# Results for films with (11-20) faces: ionisation energy and minimum direct gap

For 8 films with (11-20) faces, the ionisation energy and minimum direct gap were calculated with optB88-vdW using CP2K. The results are collected in the following table. The crystal structures used in these calculations had previously been relaxed with r2SCAN.

| crystal | crystal structure | film | ionisation energy (eV) | minimum direct gap (eV) |
|---|---|---|---|---|
| ZnHgSeS(11-20) | P3m1 | 8.1 Å | 6.0 | 1.36 |
| GaInAs2(11-20) | R3m | 8.3 Å | 5.1 | 0.94 |
| NaSbO3(11-20) | R-3 | 10.7 Å | 7.3 | 2.11 |
| BaAgAs(11-20) | P6_3/mmc | 4.5 Å | 3.6 | 0.74 |
| ZnCd4Te5(11-20) | R3m | 6.8 Å | 5.4 | 1.61 |
| InBP2(11-20) | R3m | 5.4 Å | 4.4 | 0.41 |
| Sr2Au2AsP(11-20) | P-6m2 | 8.8 Å | 3.9 | 0.42 |
| SrBi2O6(11-20) | P-31m | 11.2 Å | 7.2 | 0.80 |

There is a general tendency for the minimum direct gap to be larger in crystals with a higher ionisation energy. Not every pair follows the trend, however. InBP2(11-20) has a higher ionisation energy than BaAgAs(11-20), with 4.4 eV compared with 3.6 eV, but its minimum direct gap of 0.41 eV is smaller than the 0.74 eV of BaAgAs(11-20). Another exception is found for SrBi2O6(11-20) and ZnCd4Te5(11-20). Although SrBi2O6(11-20) has the higher ionisation energy, at 7.2 eV against 5.4 eV, its minimum direct gap of 0.80 eV is smaller than the 1.61 eV obtained for ZnCd4Te5(11-20). At the two ends of the range in minimum direct gap are InBP2(11-20), with 0.41 eV, and NaSbO3(11-20), with 2.11 eV. NaSbO3(11-20) and SrBi2O6(11-20) differ little in ionisation energy, with 7.3 eV and 7.2 eV respectively, but considerably in minimum direct gap, with 2.11 eV and 0.80 eV. Dividing the table into the 3 crystals that contain arsenic and the remainder gives mean minimum direct gaps of 0.70 eV and 1.26 eV, respectively.